### Films with (0001) faces that contain zirconium: mean nearest-neighbour distance and surface energy

This section reports the mean nearest-neighbour distance and surface energy of 7 films with (0001) faces that contain zirconium. The values were computed at the PET-MAD-S 1.6 level using UPET.

```
crystal          crystal structure    film  mean nearest-neighbour distance (Å)  surface energy (J/m²)
Zr3N2(0001)                   R-3c  10.4 Å                                2.173                  2.574
Zr(0001)                    P6/mmm   8.4 Å                                2.968                  2.249
ZrTi3(0001)               P6_3/mmc   7.0 Å                                2.842                  2.123
Zr3Hf(0001)               P6_3/mmc  10.2 Å                                3.058                  1.857
ZrCu2P2(0001)                P-3m1  18.3 Å                                2.354                  0.830
Zr2HfS6(0001)                P-3m1   8.7 Å                                2.568                  0.744
Zr4HfSe10(0001)               R-3m  15.0 Å                                2.695                  0.611
```

The surface energy ranges from 0.611 J/m² for Zr4HfSe10(0001) to 2.574 J/m² for Zr3N2(0001). In this table, the mean nearest-neighbour distance and the surface energy show no clear relation.